Calculated effective hole mass, effective electron mass and band gap for crystals that contain germanium

Below are 7 crystals that contain germanium with their effective hole mass, effective electron mass and band gap, each calculated with PBEsol+D3 using SIESTA 5.4.2. Geometries were relaxed with PBEsol in a preceding step.

| crystal | hole mass (mₑ) | electron mass (mₑ) | band gap (eV) |
|---|---|---|---|
| Ge5PbC6 (P3m1) | 0.469 | 0.397 | 0.95 |
| Si2GeSnO8 (Cmm2) | 1.387 | 0.308 | 2.19 |
| SiGe2SnO8 (Immm) | 1.338 | 0.253 | 1.71 |
| Si4GeSn3C8 (R3m) | 0.449 | 0.311 | 0.80 |
| Si4Ge3SnC8 (R3m) | 0.451 | 0.319 | 1.17 |
| Cs2Ge2Br3Cl3 (P-4m2) | 0.040 | 0.091 | 0.41 |
| SiGe5N8 (R-3m) | 0.750 | 0.398 | 2.07 |

The effective hole mass is largest for Si2GeSnO8 (1.387 mₑ) and smallest for Cs2Ge2Br3Cl3 (0.040 mₑ). The band gap tends to be larger where the effective hole mass is larger. Ge5PbC6 runs against this: its effective hole mass is larger than that of Si4Ge3SnC8 (0.469 mₑ against 0.451 mₑ), but its band gap is smaller (0.95 eV against 1.17 eV).